## Computed gap between filled and empty levels and defect formation energy for a set of point defects in crystals that contain niobium

Listed below are the gap between filled and empty levels and defect formation energy of 16 point defects in crystals that contain niobium, as calculated using PBE and the GPAW code.

| crystal | crystal structure | defect | gap between filled and empty levels (eV) | defect formation energy (eV) |
|---|---|---|---|---|
| TaNbP2 | Imm2 | Nb-on-Ta antisite, −2% biaxial strain in the (001) plane, cell of 36 atoms | 0.000 | -0.2 |
| TaNbC | C2/m | Ta-on-Nb antisite, +1.5% biaxial strain in the (11-20) plane, cell of 24 atoms | 0.000 | -0.1 |
| Ba2LaNbO6 | C2/m | La-on-Ba antisite, cell of 30 atoms | 0.000 | 0.2 |
| NbTl3Se2S2 | Fmm2 | S-on-Tl antisite (6-fold site), cell of 32 atoms | 0.043 | 1.6 |
| NbVO5 | Cm | O vacancy (next to 1 Nb and 2 V), cell of 27 atoms | 0.075 | 2.2 |
| RbNbO3 | P4mm | Rb interstitial, cell of 31 atoms | 0.000 | 3.0 |
| Na2NbSbO6 | R3 | O vacancy (3-fold site), cell of 39 atoms | 1.832 | 3.6 |
| NbAs2 | C2/m | Nb vacancy, cell of 35 atoms | 0.000 | 4.0 |
| Ta3NbO10 | Amm2 | O vacancy (site 4 of 6), cell of 27 atoms | 0.550 | 5.1 |
| Nb2O5 | C2/c | O vacancy (next to 3 Nb), cell of 27 atoms | 0.199 | 5.6 |
| LaYNb2O8 | C2 | O vacancy (site 1 of 4), cell of 23 atoms | 0.880 | 5.7 |
| TaNbP4 | Cm | Nb vacancy, cell of 35 atoms | 0.000 | 5.7 |
| Y2TaNbO8 | P2 | O vacancy (site 3 of 4), cell of 23 atoms | 0.741 | 6.4 |
| LaScNb2O8 | I-4 | Nb vacancy (site 1 of 2), cell of 23 atoms | 0.000 | 15.6 |
| CaZrNb2O8 | C2 | Nb vacancy (site 1 of 2), cell of 23 atoms | 0.000 | 15.8 |
| Na2TaNbO6 | R-3 | Nb vacancy, cell of 39 atoms | 0.000 | 17.5 |

Within this set, the gap between filled and empty levels does not vary in any consistent way with the defect formation energy.

The defects considered are in the neutral charge state. Their energies are given for atoms exchanged with the pure elements.